Mean nearest-neighbour distance and minimum direct gap of crystals that contain copper

We ran AM05 in SIESTA on 11 crystals that contain copper. What came out is the mean nearest-neighbour distance and minimum direct gap you see in the table. Don't count the mean atomic mass as a result. It comes from the formula alone.

| crystal | structure | mean nearest-neighbour distance (Å) | minimum direct gap (eV) | mean atomic mass (u) |
|---|---|---|---|---|
| AlCuO2 | R-3m | 1.87 | 2.674 | 30.63 |
| AlCuO2 | P6_3/mmc | 1.87 | 2.630 | 30.63 |
| CuScO2 | R-3m | 1.90 | 2.319 | 35.12 |
| AlGaCu2O4 | P-3m1 | 1.88 | 2.049 | 35.97 |
| AlCuS2 | I-42d | 2.28 | 1.981 | 38.66 |
| GaCuO2 | R-3m | 1.89 | 1.584 | 41.32 |
| KCuCl2 | P4/mmm | 2.85 | 1.151 | 43.39 |
| CuCl | wurtzite | 2.30 | 1.095 | 49.50 |
| CuBr | wurtzite | 2.45 | 1.004 | 71.72 |
| InCuO2 | P6_3/mmc | 1.92 | 0.600 | 52.59 |
| CuAsSe2 | I-42d | 2.49 | 0.502 | 74.10 |

Put the mean atomic mass next to the mean nearest-neighbour distance. Mostly, when one goes up, so does the other. But look at CuBr and KCuCl2. CuBr has the higher mean atomic mass, 71.72 u against 43.39 u. Yet its mean nearest-neighbour distance is smaller: 2.45 Å against 2.85 Å.